# Computed values: effective hole mass and band gap of crystals that contain gallium

This table holds calculated effective hole mass and band gap for 13 crystals that contain gallium. The method was LAK, run in VASP 6.6.1. The geometries come from an earlier relaxation with PBEsol. Mean atomic mass comes from the chemical formula alone. No calculation was needed for it.

| crystal | structure | hole mass (mₑ) | mean atomic mass (u) | band gap (eV) |
|---|---|---|---|---|
| AlGaSbAs | Pm | 0.174 | 73.3 | 0.4 |
| GaIn7N8 | P3m1 | 0.201 | 61.6 | 0.5 |
| YGa5N6 | P2/m | 0.738 | 43.5 | 0.7 |
| GaIn2As3 | Cc | 0.118 | 87.4 | 0.8 |
| GaIn4As3P2 | Imm2 | 0.172 | 81.6 | 1.0 |
| Ga3In4AsP6 | R3m | 0.306 | 66.4 | 1.1 |
| Ga3In2As3P2 | Cm | 0.194 | 72.6 | 1.4 |
| GaIn3P4 | R3m | 0.246 | 67.3 | 1.4 |
| AlGa3Ag4O8 | R-3m | 0.745 | 49.7 | 1.6 |
| Ga3InP4 | R3m | 0.313 | 56.0 | 1.9 |
| GaBiO3 | P6_3/mmc | 1.262 | 65.3 | 2.0 |
| Al2GaInN4 | P3m1 | 0.775 | 36.8 | 2.0 |
| AlGa3P4 | R3m | 0.287 | 45.0 | 2.3 |

The largest effective hole mass belongs to GaBiO3, with 1.262 mₑ. The smallest effective hole mass belongs to GaIn2As3, with 0.118 mₑ. Here mean atomic mass and effective hole mass mostly move in opposite directions. A higher mean atomic mass usually comes with a smaller effective hole mass. GaBiO3 and AlGa3P4 break the pattern. With 65.3 u against 45.0 u, GaBiO3 has the higher mean atomic mass. Its effective hole mass of 1.262 mₑ is larger than the 0.287 mₑ of AlGa3P4.

A calculation cannot show that a crystal can be made. Some of those listed exist only on paper.